The table contains 12 crystals of space group R-3m together with their transverse speed of sound, shear modulus and elastic constant C13, which were calculated with SevenNet-l3i5+D3(BJ) in SevenNet.

<table>
<tr><th>crystal</th><th>transverse speed of sound (km/s)</th><th>shear modulus (GPa)</th><th>C13 (GPa)</th></tr>
<tr><td>Zr3Hf2O10</td><td>3.500</td><td>97.39</td><td>199.08</td></tr>
<tr><td>ScAuO2</td><td>2.039</td><td>34.03</td><td>121.49</td></tr>
<tr><td>Si5PbN8</td><td>5.329</td><td>163.98</td><td>109.97</td></tr>
<tr><td>Sc4GaN5</td><td>4.812</td><td>112.88</td><td>109.78</td></tr>
<tr><td>Sc8AlGaN10</td><td>5.085</td><td>119.12</td><td>108.09</td></tr>
<tr><td>YSc4N5</td><td>5.373</td><td>137.46</td><td>103.92</td></tr>
<tr><td>Ba3Ta2O8</td><td>1.951</td><td>24.69</td><td>61.24</td></tr>
<tr><td>Sb2Te3</td><td>1.597</td><td>16.88</td><td>31.84</td></tr>
<tr><td>NaSbSe2</td><td>1.994</td><td>20.07</td><td>28.22</td></tr>
<tr><td>NaAsSe2</td><td>2.206</td><td>22.76</td><td>27.67</td></tr>
<tr><td>NaBiSe2</td><td>1.751</td><td>19.14</td><td>26.66</td></tr>
<tr><td>Cs2CdS2O6</td><td>1.901</td><td>16.28</td><td>17.89</td></tr>
</table>

Crystals with a higher shear modulus tended to have a higher elastic constant C13 as well. This did not hold for YSc4N5 and ScAuO2. The shear modulus of YSc4N5 was higher, 137.46 GPa against 34.03 GPa, yet its elastic constant C13 was lower, 103.92 GPa against 121.49 GPa. Si5PbN8 and Zr3Hf2O10 likewise went against the tendency. In our results Si5PbN8 showed the higher shear modulus (163.98 GPa versus 97.39 GPa) together with a lower elastic constant C13 (109.97 GPa versus 199.08 GPa). The 3 crystals that contain selenium had a mean elastic constant C13 of 27.52 GPa, while the mean for the remaining crystals was 95.92 GPa. In the series NaAsSe2 27.67 GPa, NaSbSe2 28.22 GPa, NaBiSe2 26.66 GPa, only one element changed, moving down a group of the periodic table, but the elastic constant C13 did not change in one direction throughout. Zr3Hf2O10 had the highest elastic constant C13 of all the crystals, 199.08 GPa, whereas the elastic constant C13 of Cs2CdS2O6 was the lowest, 17.89 GPa.